Calculations with rSCAN in VASP 6.6.1 gave band gap, ionisation energy and electron affinity for 6 films that contain cadmium, as tabulated below. Before the calculations, each structure was relaxed with r2SCAN.

| crystal | crystal structure | film | band gap (eV) | ionisation energy (eV) | electron affinity (eV) |
|---|---|---|---|---|---|
| CdO(110) | zinc blende | 7.2 Å | 0.86 | 5.931 | 5.067 |
| BaCdAsF(100) | P4/nmm | 4.4 Å | 1.05 | 3.794 | 2.747 |
| HgCdTe2(11-20) | P3m1 | 11.5 Å | 1.21 | 5.430 | 4.219 |
| CdPbSe2(10-10) | P6_3mc | 3.7 Å | 1.51 | 5.337 | 3.826 |
| BeCd4Te3Se2(010) | Cm | 8.7 Å | 1.97 | 5.830 | 3.858 |
| CdCl2(001) | Pnnm | 9.7 Å | 3.03 | 7.718 | 4.691 |

Of all entries, CdO(110) shows the largest electron affinity and BaCdAsF(100) the smallest: 5.067 eV against 2.747 eV. Electron affinity and ionisation energy tend to rise together: where electron affinity is larger, ionisation energy is usually higher. Compare CdO(110) and CdCl2(001): CdO(110) has the larger electron affinity (5.067 eV, 4.691 eV), yet its ionisation energy of 5.931 eV is lower than that of CdCl2(001), 7.718 eV.